The following table contains calculated values of the basal-plane phonon-limited resistivity at 300 K, volume per atom and c-axis product of resistivity and mean free path for 13 crystals that contain aluminium. The calculations were performed in the unnamed plane-wave code with PBEsol. The values of mean atomic mass were taken from the formulas and are not outputs of the calculations.

```
crystal    structure  mean atomic mass (u)  basal-plane phonon-limited resistivity at 300 K (μΩ cm)  volume per atom (Å³)  c-axis product of resistivity and mean free path (×10⁻¹⁶ Ω m²)
SrMg2AlIn       I4mm                    56                                                     18.2                 26.21                                                           15.01
Hf2Al         I4/mcm                   128                                                     66.6                 19.78                                                            8.67
AlInP2          R-3m                    51                                                     53.8                 18.12                                                            9.52
ZrTaAl2       P4/mmm                    82                                                     16.4                 17.46                                                           11.59
AlAu5          P-62m                   169                                                     12.1                 16.62                                                            8.07
TiAl2Ag        I-4m2                    52                                                     33.7                 15.96                                                            7.42
TiAlMo2       P4/mmm                    67                                                     46.4                 15.36                                                            5.46
TaAl3Rh2        P4mm                    78                                                     56.1                 14.40                                                           19.04
Al2Cu          P-3m1                    39                                                      4.6                 14.33                                                           13.75
Al2Ni          P-3m1                    38                                                      7.2                 13.50                                                            8.97
V2AlC            R3m                    35                                                     12.0                 11.69                                                           34.28
AlNiCu2       P4/mmm                    53                                                      6.1                 11.54                                                            8.02
AlGaCo2       P4/mmm                    54                                                      5.1                 11.34                                                           18.43
```

The basal-plane phonon-limited resistivity at 300 K ranges from 4.6 μΩ cm for Al2Cu to 66.6 μΩ cm for Hf2Al. The data indicate that volume per atom and basal-plane phonon-limited resistivity at 300 K tend to increase together. A larger volume per atom is mostly accompanied by a higher basal-plane phonon-limited resistivity at 300 K. The tendency is not followed by SrMg2AlIn and TaAl3Rh2. Here SrMg2AlIn has the larger volume per atom, 26.21 Å³ compared with 14.40 Å³, while its basal-plane phonon-limited resistivity at 300 K of 18.2 μΩ cm is lower than the value of 56.1 μΩ cm for TaAl3Rh2. Another case of this kind is found in ZrTaAl2 and TiAlMo2. The volume per atom of ZrTaAl2, 17.46 Å³, is larger than that of TiAlMo2, 15.36 Å³. Nevertheless, the basal-plane phonon-limited resistivity at 300 K of ZrTaAl2 (16.4 μΩ cm) is lower than that of TiAlMo2 (46.4 μΩ cm). The volume per atom is nearly the same for TaAl3Rh2 and Al2Cu (14.40 Å³ and 14.33 Å³), but their basal-plane phonon-limited resistivities at 300 K differ clearly, at 56.1 μΩ cm and 4.6 μΩ cm.